Table of mean nearest-neighbour distance, minimum direct gap and surface energy for films that contain arsenic

Below are the mean nearest-neighbour distance, minimum direct gap and surface energy of 9 films that contain arsenic. All values come from calculations with PBEsol in VASP 6.6.1.

| crystal | crystal structure | film | mean nearest-neighbour distance (Å) | minimum direct gap (eV) | surface energy (J/m²) |
|---|---|---|---|---|---|
| Cd2AsCl(11-20) | R3m | 4.4 Å | 2.527 | 2.215 | 0.15 |
| AlGaIn3As5(11-20) | R3m | 4.2 Å | 2.483 | 1.734 | 0.48 |
| Al2InAs2P(010) | Cm | 6.1 Å | 2.417 | 0.727 | 0.81 |
| AlAs(110) | zinc blende | 16.1 Å | 2.447 | 1.457 | 0.81 |
| Al2Ga3As2P3(100) | Imm2 | 7.8 Å | 2.357 | 1.535 | 0.83 |
| Al4InAs2P3(100) | Imm2 | 6.0 Å | 2.397 | 0.559 | 0.90 |
| LuZnCuAs2(11-20) | P3m1 | 8.1 Å | 2.489 | 0.657 | 0.92 |
| Al2BAs3(010) | Imm2 | 11.4 Å | 2.224 | 0.727 | 1.02 |
| BAs(110) | zinc blende | 16.9 Å | 2.050 | 1.440 | 1.69 |

The largest minimum direct gap belongs to Cd2AsCl(11-20), at 2.215 eV. The smallest minimum direct gap belongs to Al4InAs2P3(100), at 0.559 eV. On the whole, the minimum direct gap and the surface energy move in opposite directions: where the minimum direct gap is larger, the surface energy is mostly lower. Not every pair follows the tendency. BAs(110) has the larger minimum direct gap (1.440 eV, compared with 0.559 eV for Al4InAs2P3(100)), yet its surface energy is higher (1.69 J/m², compared with 0.90 J/m²). The minimum direct gap of AlAs(110) (1.457 eV) is close to that of BAs(110) (1.440 eV). Their surface energy, however, differs clearly, at 0.81 J/m² against 1.69 J/m².